**Table of mean nearest-neighbour distance, elastic constant C12 and elastic constant C13 for crystals of space group R3m**

For 8 crystals of space group R3m, the mean nearest-neighbour distance, elastic constant C12 and elastic constant C13 were calculated with PET-OMAD-S using UPET 0.3.1. The results are given in the table.

| crystal | mean nearest-neighbour distance (Å) | C12 (GPa) | C13 (GPa) |
|---|---|---|---|
| TiCdP2 | 2.3770 | 72 | 2.30 |
| CsGeCl3 | 2.6823 | 5 | 7.27 |
| NaBS2 | 2.0453 | 96 | 23.66 |
| GaHgSbTe | 2.6763 | 27 | 29.13 |
| Cd5Se4S | 2.5987 | 43 | 37.77 |
| B5SbAs2P2 | 2.0157 | 68 | 53.72 |
| ZrSiC2 | 1.9718 | 87 | 102.13 |
| TiMoCN | 2.1072 | 171 | 197.38 |

Crystals with a higher elastic constant C12 tend to have a smaller mean nearest-neighbour distance, although not without exception. Compared with B5SbAs2P2, TiMoCN has a higher elastic constant C12 (171 GPa against 68 GPa) and nevertheless a larger mean nearest-neighbour distance (2.1072 Å against 2.0157 Å).